**Table: shear modulus, bulk modulus and Poisson's ratio, crystals of two elements**

Calculated shear modulus, bulk modulus and Poisson's ratio for 16 crystals of two elements (PBEsol, SIESTA).

| crystal | shear modulus (GPa) | bulk modulus (GPa) | Poisson's ratio |
|---|---|---|---|
| TaN (rock salt) | 123.13 | 345 | 0.34 |
| VMo (CsCl type) | 73.92 | 242 | 0.36 |
| TaS (I4_1md) | 103.23 | 219 | 0.30 |
| TiO2 (C2/m) | 62.19 | 193 | 0.35 |
| NiP2 (Pa-3) | 106.65 | 164 | 0.23 |
| Al2Cu (I4/mmm) | 28.07 | 109 | 0.38 |
| CuCl (rock salt) | 14.07 | 75 | 0.41 |
| HgS (zinc blende) | 12.37 | 65 | 0.41 |
| ZnSe (wurtzite) | 23.24 | 63 | 0.34 |
| SrSi2 (P4_132) | 28.61 | 60 | 0.29 |
| Ge3Sn (P-4m2) | 35.44 | 57 | 0.24 |
| SnS2 (Fd-3m) | 26.45 | 39 | 0.22 |
| Ag2I3 (R-3c) | 4.21 | 35 | 0.44 |
| NaPb3 (Cu3Au type) | 11.70 | 35 | 0.35 |
| NaCl (rock salt) | 15.31 | 26 | 0.25 |
| CsI (rock salt) | 6.37 | 15 | 0.31 |

Of all entries, TaN shows the highest shear modulus (123.13 GPa) and Ag2I3 the lowest (4.21 GPa). In crystals whose bulk modulus is higher, the shear modulus is mostly higher. CuCl goes against this: its bulk modulus is higher than that of Ge3Sn (75 GPa against 57 GPa), yet its shear modulus of 14.07 GPa is lower than the 35.44 GPa of Ge3Sn.